Using FLEUR with PBE, we computed the band gaps of 8 crystals that contain fluorine. The table summarizes the results. Prior to these calculations, each structure was relaxed using PBEsol. No calculation is needed for the mean atomic mass, which the formula fixes.

| crystal | structure | band gap (eV) | mean atomic mass (u) |
|---|---|---|---|
| K2NaAlF6 | Fm-3m | 7.19 | 24 |
| ZrNF | half-Heusler | 3.25 | 41 |
| Li3AgF4 | R-3m | 2.26 | 26 |
| InOF | Fddd | 1.56 | 50 |
| MgCdNF | P3m1 | 0.00 | 42 |
| Cu2PF | R-3m | 0.00 | 44 |
| La2CF | R-3m | 0.00 | 77 |
| Ga2SbF | R-3m | 0.00 | 70 |

As the mean atomic mass rises, the band gap mostly drops, though not in every case. Despite a mean atomic mass of 50 u, higher than the 42 u of MgCdNF, InOF has a band gap of 1.56 eV, which is larger than the 0.00 eV of MgCdNF.